**Debye temperature, maximum zone-centre phonon frequency without LO shift and elastic constant C12 for a set of crystals of space group R-3m**

For 12 crystals of space group R-3m, the Debye temperature, maximum zone-centre phonon frequency without LO shift and elastic constant C12 were calculated with PET-OMat-S. The calculations were run in UPET, and the results are collected in the table below.

| crystal | elastic Debye temperature (K) | max. phonon at Γ, no LO shift (cm⁻¹) | C12 (GPa) |
|---|---|---|---|
| Ru4Mo3 | 417.5 | 219.55 | 202.8 |
| Ta5W2C7 | 505.0 | 660.27 | 202.6 |
| TaNbCN | 522.2 | 696.01 | 192.2 |
| ZrNb3N4 | 505.5 | 504.99 | 189.0 |
| MnW3 | 358.5 | 234.09 | 174.4 |
| Zr3Ge3N8 | 481.8 | 805.34 | 144.6 |
| Co3RuSi8 | 479.3 | 364.03 | 109.1 |
| Ta2Nb2WSi5 | 310.6 | 382.16 | 99.9 |
| Ag2SeS | 207.8 | 203.15 | 63.4 |
| BaHfAs2 | 252.4 | 189.99 | 33.0 |
| SrHfSb2 | 207.4 | 139.20 | 27.6 |
| Pb2TeS | 173.9 | 153.20 | 23.9 |

The table shows a tendency for the Debye temperature to grow as the maximum zone-centre phonon frequency without LO shift grows. Zr3Ge3N8 and ZrNb3N4 run against this tendency. Zr3Ge3N8 has the higher maximum zone-centre phonon frequency without LO shift (805.34 cm⁻¹ against 504.99 cm⁻¹), yet its Debye temperature is lower (481.8 K against 505.5 K). Ta2Nb2WSi5 and Ru4Mo3 likewise do not follow the tendency. With 382.16 cm⁻¹, Ta2Nb2WSi5 has a higher maximum zone-centre phonon frequency without LO shift than Ru4Mo3, which reaches 219.55 cm⁻¹. The Debye temperature of Ta2Nb2WSi5 is nonetheless lower, at 310.6 K against 417.5 K. The Debye temperature ranges from 173.9 K for Pb2TeS to 522.2 K for TaNbCN. The 3 crystals that contain nitrogen have a mean Debye temperature of 503.2 K. For the others, the mean is 323.6 K.